The table lists band gap, formation energy and electronic permittivity for 15 crystals that contain sodium. All values were calculated with PBE in VASP 6.6.1. Compared with measurement, PBE usually gives smaller band gaps.

```
crystal,structure,band gap (eV),formation energy (eV/atom),electronic relative permittivity
NaPSeS,R3m,0.6,-0.37,14.41
NaLi2Rh3O6,C2/m,1.2,-1.20,7.13
NaLiNb2O4,P-3m1,1.5,-2.34,8.35
Na3SbS4,P-42_1c,1.9,-0.77,4.63
Na2ZrMoO6,R3,2.1,-2.41,5.59
Na3Li4AgS4,P-43m,2.3,-1.02,4.22
Na3PS4,P-42_1c,2.3,-0.89,4.08
NaTaO3,Pnma,2.6,-2.67,5.28
NaNO3,R-3c,3.0,-0.96,2.21
CsNaHI,P4mm,3.1,-0.80,2.83
NaLi3O2,Pn-3m,3.8,-1.57,2.99
Na4Br3F,Pm-3m,4.2,-1.80,2.58
Na3BrCl2,Immm,4.4,-1.77,2.60
NaAlSi2O6,C2/c,5.2,-2.75,2.86
NaLiCl2,R-3m,5.4,-1.82,2.69
```

14.41 for NaPSeS is the highest electronic permittivity listed. The lowest is 2.21, for NaNO3. Electronic permittivity and band gap tend to move in opposite directions. A higher electronic permittivity usually comes with a smaller band gap. The tendency does not always hold. For NaAlSi2O6, the electronic permittivity is higher than for NaNO3 (2.86 against 2.21), and still its band gap is larger (5.2 eV against 3.0 eV).